## Electron affinity, mean nearest-neighbour distance and band gap across single layers

Using SIESTA 5.4.2 with PW91, we calculated the electron affinity, mean nearest-neighbour distance and band gap of 14 single layers. The table summarises these values.

| crystal | electron affinity (eV) | mean nearest-neighbour distance (Å) | band gap (eV) |
|---|---|---|---|
| AlCl3 | 2.398 | 2.36 | 5.35 |
| GeO | 3.021 | 1.96 | 2.47 |
| SnO | 3.031 | 2.18 | 2.05 |
| GeTe | 3.377 | 2.77 | 1.00 |
| LaCl3 | 3.663 | 2.82 | 4.51 |
| SbI3 | 3.881 | 3.08 | 2.24 |
| PtTe2 | 3.975 | 2.74 | 0.69 |
| GeBi2Te4 | 4.292 | 3.08 | 1.01 |
| ZrPtSe4 | 4.743 | 2.60 | 0.82 |
| CrMoGe2Te6 | 4.795 | 2.65 | 0.34 |
| CrBr2Cl | 4.935 | 2.45 | 1.52 |
| ZrSe2 | 5.148 | 2.71 | 0.55 |
| SnSe2 | 5.350 | 2.77 | 0.79 |
| TiSnS4 | 6.504 | 2.50 | 0.00 |

Knowing the electron affinity of a crystal here tells us little about its mean nearest-neighbour distance.